Calculations with HSE06@PBE in GPAW were carried out for 11 crystals that contain tungsten, and the resulting band gaps are tabulated below. Relaxation of the crystal structures had been carried out with rev-vdW-DF2 in advance. Mean atomic masses are taken from the chemical formula and are not results of the calculations.

```
crystal,band gap (eV),mean atomic mass (u)
WMoO6 (Pm),3.0,46.97
WBr2O2 (Pmma),1.8,75.13
WMoSeS3 (P3m1),1.3,75.82
W4SeS7 (P3m1),1.3,86.56
W2SeS3 (Pm),1.5,90.47
WMoSe4 (Pmma),1.3,99.28
WMoSe4 (P-3m1),1.3,99.28
WMo3Te5Se3 (P3m1),1.0,112.22
WSe2 (R3m),1.4,113.93
W2TeSe3 (P-3m1),1.1,122.03
W4Te5Se3 (Pm),1.2,134.19
```

A tendency is seen for the band gap to be smaller in crystals whose mean atomic mass is higher. An exception is WSe2: its mean atomic mass is higher than that of WMoSeS3 (113.93 u against 75.82 u), yet its band gap is larger (1.4 eV against 1.3 eV). A further exception is found for W4Te5Se3 and WMo3Te5Se3: the mean atomic mass of W4Te5Se3 is higher (134.19 u against 112.22 u), yet its band gap is larger than that of WMo3Te5Se3 (1.2 eV against 1.0 eV). A mean band gap of 1.1 eV is found for the 3 crystals that contain tellurium, compared with 1.6 eV for the rest.